Collected here are 17 films with (11-20) faces together with their surface energy, ionisation energy and minimum direct gap, as calculated in the unnamed plane-wave code with HSE06.

| crystal | crystal structure | film | surface energy (J/m²) | ionisation energy (eV) | minimum direct gap (eV) |
|---|---|---|---|---|---|
| Hf2CN4(11-20) | P-3m1 | 5.3 Å | 1.410 | 5.433 | 2.9 |
| ZnSiO3(11-20) | R-3 | 4.8 Å | 1.139 | 7.951 | 4.6 |
| CuScO2(11-20) | R-3m | 8.0 Å | 1.128 | 4.921 | 3.5 |
| GaBiTeO6(11-20) | P312 | 5.2 Å | 1.000 | 8.130 | 3.8 |
| InBiO3(11-20) | R3c | 11.7 Å | 0.957 | 6.800 | 3.7 |
| Al2Ga3SbP4(11-20) | R3m | 5.9 Å | 0.788 | 5.512 | 0.7 |
| BaMg2As2(11-20) | P-3m1 | 6.7 Å | 0.736 | 4.171 | 1.6 |
| In4AsP3(11-20) | P3m1 | 8.4 Å | 0.549 | 5.728 | 2.1 |
| CdCN2(11-20) | R-3m | 8.8 Å | 0.455 | 5.605 | 3.3 |
| ZnInAsTe(11-20) | R3m | 8.6 Å | 0.404 | 5.520 | 1.8 |
| GaCdSbSe(11-20) | R3m | 10.8 Å | 0.397 | 5.425 | 1.7 |
| SnPb3O6(11-20) | R-3 | 5.9 Å | 0.389 | 5.870 | 2.6 |
| RbGaSbH(11-20) | P3m1 | 6.5 Å | 0.360 | 4.093 | 1.7 |
| Mg2Zn3TeSe4(11-20) | R3m | 8.2 Å | 0.305 | 6.325 | 3.0 |
| Zn2Cd2SeS3(11-20) | R3m | 4.0 Å | 0.296 | 6.607 | 3.3 |
| Zn2Cd3Te3S2(11-20) | R3m | 6.4 Å | 0.214 | 5.974 | 2.5 |
| CsIBr2(11-20) | R-3m | 16.1 Å | 0.051 | 6.602 | 3.1 |

The largest minimum direct gap belongs to ZnSiO3(11-20) (4.6 eV) and the smallest to Al2Ga3SbP4(11-20) (0.7 eV). On the whole, the minimum direct gap is larger where the ionisation energy is higher, although the rule is not strict.

One exception is Zn2Cd3Te3S2(11-20), which has a higher ionisation energy than CuScO2(11-20) (5.974 eV against 4.921 eV) but a smaller minimum direct gap (2.5 eV against 3.5 eV). For Hf2CN4(11-20) and Al2Ga3SbP4(11-20), the ionisation energies nearly agree at 5.433 eV and 5.512 eV, while the minimum direct gaps, 2.9 eV and 0.7 eV, are clearly apart.